We run LDA calculations in CP2K 2026.2 on 15 crystals that contain germanium and collect their effective electron mass and band gap in the table below. We don't relax the structures in these runs. That step uses PBE, a different method, and happens first. Unlike the other columns, the mean atomic mass follows from the formula rather than from the calculations.

```
crystal,electron mass (mₑ),mean atomic mass (u),band gap (eV)
Si2GeSnO8 (Cmm2),0.283,31.29,1.89
Ge2Sn2Te3S (Cm),0.352,99.69,0.46
SiGeN2O (Cc),0.469,28.95,3.75
Mg2SiGeN4 (Pc),0.299,25.67,3.23
SiGe3Sn4O16 (Imm2),0.178,40.70,0.72
Si3Ge3N8 (Cc),0.437,29.59,3.39
Si3Ge3N8 (Pm),0.440,29.59,3.23
Zn2SiGeN4 (Pc),0.262,35.94,2.62
Si3Ge3N8 (R3),0.378,29.59,2.93
GeO2 (Cc),0.515,34.88,3.20
GeSnO4 (P2_1/c),0.153,42.56,0.48
Si2GeN4 (Cc),0.610,26.40,3.31
SiGe5N8 (F-43m),0.366,35.95,1.76
Mg4Ti2SiGeO12 (R3),1.383,24.28,3.16
Ge2SnN4 (Imma),0.126,45.71,0.57
```

If we scan the effective electron mass column, Mg4Ti2SiGeO12 comes out on top and Ge2SnN4 ends up at the bottom. If we compare any two crystals, the one with the larger effective electron mass most often has the larger band gap as well. Not every pair follows it. Mg4Ti2SiGeO12 has an effective electron mass of 1.383 mₑ and Si3Ge3N8 (Cc) one of 0.437 mₑ, but the band gap of Mg4Ti2SiGeO12 is 3.16 eV, which is smaller than the 3.39 eV of Si3Ge3N8 (Cc).